For 6 crystals that contain gold, the table gives the densities of states at the Fermi level as calculated with WC in FLEUR. The structures had been relaxed with PBEsol before these calculations. Mean atomic masses are obtained from the formulas alone and are not results of the calculations.

```
crystal         DOS at the Fermi level (states/eV per atom)  mean atomic mass (u)
CdAuP3 (C2/m)                                          0.21                  80.5
RbAu5 (P6/mmm)                                         0.22                 178.4
NaAu5 (P6/mmm)                                         0.23                 168.0
KAu5 (P6/mmm)                                          0.24                 170.7
Au5As (R32)                                            0.31                 176.6
BaAu5 (P6/mmm)                                         0.49                 187.0
```

Crystals with a higher mean atomic mass tend to have a higher density of states at the Fermi level. Compared with KAu5, RbAu5 has the higher mean atomic mass (178.4 u against 170.7 u), yet its density of states at the Fermi level is lower, at 0.22 states/eV per atom against 0.24 states/eV per atom. The density of states at the Fermi level ranges from 0.21 states/eV per atom for CdAuP3 to 0.49 states/eV per atom for BaAu5.